**Calculated Young's modulus, elastic constant C12, elastic constant C11 and elastic constant C13 of crystals that contain iron**

In what follows, 12 crystals that contain iron are compared by their Young's modulus, elastic constant C12, elastic constant C11 and elastic constant C13, all calculated with SevenNet-l3i5 in SevenNet.

```
crystal              Young's modulus (GPa)  C12 (GPa)  C11 (GPa)  C13 (GPa)
FeCo2Ni (P-6m2)                        294     365.06     540.45      325.1
FeW3B8 (P3m1)                          297     249.48     475.72      220.0
Fe3Co4Ni (P-6m2)                       181     176.44     280.61      108.8
MnFeNi9Pt (P4mm)                       206     171.84     262.14      165.6
Al4Fe2CoRh (P4/mmm)                    255     171.16     295.21      153.4
MnFe2Ni9 (P4/mmm)                      198     142.87     228.54      141.1
ZrHfFe2Si2 (P-62m)                     139     142.31     237.85      165.7
Fe6SiSn (R-3m)                         119     129.42     259.74       96.9
FeGe2 (P4/mmm)                          65     116.36     122.99      116.8
Sr3Fe2NiO6 (P4/mmm)                    122      94.26     168.76       41.8
CrFeCu2Sb2 (P4mm)                       60      81.65     117.23       79.3
La2MnFeSi2 (P-4m2)                      71      32.66     117.00       45.0
```

As a rule, the Young's modulus tends to be higher where the elastic constant C12 is higher. An exception appears with Fe3Co4Ni and Al4Fe2CoRh. Although Fe3Co4Ni has the higher elastic constant C12 (176.44 GPa against 171.16 GPa), its Young's modulus of 181 GPa is lower than the 255 GPa of Al4Fe2CoRh. Across the table, the Young's modulus is highest for FeW3B8 (297 GPa) and lowest for CrFeCu2Sb2 (60 GPa). On average, the Young's modulus is 243 GPa for the 3 crystals that contain cobalt, against 142 GPa for the rest.